## Shear modulus, band gap and volume per atom for crystals that contain calcium

This table holds shear modulus, band gap and volume per atom of 11 crystals that contain calcium. None of it is measured. I calculated everything with PBE in the unnamed plane-wave code.

| crystal | shear modulus (GPa) | band gap (eV) | volume per atom (Å³) |
|---|---|---|---|
| Sr2Ca (C2/c) | 6.14 | 0.000 | 50.3 |
| SrCa5 (C2/m) | 7.50 | 0.000 | 44.1 |
| BaCaCd4Sb4 (P2/m) | 17.57 | 0.000 | 31.5 |
| CaMnSe2 (I4_1/amd) | 30.14 | 0.895 | 23.1 |
| CaMnS2 (I4_1/amd) | 35.64 | 0.916 | 20.1 |
| CaCu5 (P6/mmm) | 40.93 | 0.000 | 15.3 |
| CaMgZr2P4 (P4/mmm) | 55.75 | 0.000 | 19.7 |
| CaZrSi2 (Amm2) | 61.40 | 0.000 | 20.1 |
| CaNbO3 (cubic perovskite) | 63.67 | 0.000 | 13.0 |
| SrCaNb2O6 (P4/mmm) | 73.74 | 0.000 | 13.2 |
| CaLaAl2O6 (Fm-3m) | 95.57 | 0.000 | 10.8 |

Of all entries, CaLaAl2O6 has the highest shear modulus (95.57 GPa) and Sr2Ca the lowest (6.14 GPa). The volume per atom and the shear modulus tend to move in opposite directions here.

One exception: CaZrSi2 has a larger volume per atom than CaCu5, 20.1 Å³ against 15.3 Å³, but its shear modulus is higher, 61.40 GPa against 40.93 GPa. The 3 crystals that contain oxygen have a mean shear modulus of 77.66 GPa. The others average 31.88 GPa.